### Band gaps of crystals of space group Cmmm

We begin with a table of 6 crystals of space group Cmmm and their band gaps. The values come from calculations with PBE0, carried out in PySCF. These calculations start from structures that had been relaxed with PBE, not with the method used for the values themselves. The mean atomic mass in the table is not a result of the calculations. It follows directly from the formula.

| crystal | band gap (eV) | mean atomic mass (u) |
|---|---|---|
| NbInS4 | 0.442 | 56.0 |
| TaAsO4 | 2.749 | 53.3 |
| HfGeO4 | 3.714 | 52.5 |
| TiGeO4 | 3.394 | 30.7 |
| GeSnO4 | 2.796 | 42.6 |
| YAl2GaN4 | 3.727 | 33.6 |

There is a tendency in the table for the band gap to be smaller where the mean atomic mass is higher. We should not read too much into this tendency. For HfGeO4 the mean atomic mass is 52.5 u and for TiGeO4 it is 30.7 u, so HfGeO4 has the higher mean atomic mass. Its band gap, however, is larger, at 3.714 eV against 3.394 eV. The band gap ranges from 0.442 eV for NbInS4 to 3.727 eV for YAl2GaN4.